The table below collects the band gap and mean nearest-neighbour distance for 7 crystals that contain sodium, computed with PBE in Quantum ESPRESSO.

| crystal | structure | band gap (eV) | mean nearest-neighbour distance (Å) |
|---|---|---|---|
| Na3LiI4 | Pm-3m | 3.66 | 3.2132 |
| Na2NCl | P-6m2 | 0.00 | 2.3908 |
| NaPb3 | Cu3Au type | 0.00 | 3.4967 |
| Na3HfF8 | Cmcm | 0.00 | 2.0888 |
| NaRhO2 | R-3m | 1.18 | 2.1705 |
| KNa2Nb3S9 | P3m1 | 0.47 | 2.4673 |
| NaSr2ClO6 | Fm-3m | 0.99 | 1.9695 |

Nothing in the table has a mean nearest-neighbour distance above that of NaPb3, 3.4967 Å, or below that of NaSr2ClO6, 1.9695 Å. Here the mean nearest-neighbour distance doesn't say much about the band gap, and the two don't line up in any clear way.